The table lists the maximum atomic spin moments of 12 crystals of space group R-3, as calculated with PBE in FLEUR MaX-R8.1. The crystal structures had been relaxed with PBEsol before these calculations. Unlike the other columns, the mean atomic mass is not calculated but taken from the formula.

```
crystal    max. spin moment of an atom (μB)  mean atomic mass (u)
CuSnO3                                 0.00                  46.1
FeCo3S8                                0.72                  40.8
CoNiO3                                 0.84                  33.1
CrMo2N3                                0.86                  47.7
Mn3RuS8                                1.09                  43.5
Mn3RuSe8                               1.19                  74.8
Mn3RuTe8                               1.30                 107.2
TiNiO3                                 1.53                  30.9
La2CrNiO6                              1.93                  48.5
CoSnO3                                 2.54                  45.1
Ba2NdSbO6                              2.97                  63.7
MgMn4S6                                3.22                  39.7
```

The largest maximum atomic spin moment in the table belongs to MgMn4S6, at 3.22 μB, and the smallest to CuSnO3, at 0.00 μB. There is no clear tendency linking the mean atomic mass to the maximum atomic spin moment here. For Mn3RuS8 1.09 μB, Mn3RuSe8 1.19 μB, Mn3RuTe8 1.30 μB, where one element is replaced by the next one down its group, the maximum atomic spin moment increases at each step.